# Data set: Fermi velocity and mean nearest-neighbour distance of crystals that contain platinum

For each of 8 crystals that contain platinum, the file records the Fermi velocity and mean nearest-neighbour distance as calculated with revPBE using Quantum ESPRESSO 7.5.

```
crystal     structure  mean Fermi velocity (×10⁵ m/s)  mean nearest-neighbour distance (Å)
Ag3Pt      Cu3Au type                           8.600                                2.919
LiMg2Pt       Heusler                           7.998                                2.804
MnPtSb   half-Heusler                           6.771                                2.721
InPt3      Cu3Au type                           3.778                                2.873
AlPt3      Cu3Au type                           3.698                                2.779
FePt3      Cu3Au type                           3.269                                2.775
Fe3Pt      Cu3Au type                           3.074                                2.661
Ni3Pt      Cu3Au type                           2.538                                2.600
```

Ag3Pt has the highest Fermi velocity of all entries, at 8.600 ×10⁵ m/s. At the other end is Ni3Pt, with 2.538 ×10⁵ m/s. Crystals with a higher Fermi velocity generally also have a larger mean nearest-neighbour distance, although the pattern is not without exceptions. MnPtSb and AlPt3 go against this tendency. The Fermi velocity of MnPtSb is higher (6.771 ×10⁵ m/s compared with 3.698 ×10⁵ m/s), but its mean nearest-neighbour distance, at 2.721 Å, is smaller than the 2.779 Å of AlPt3.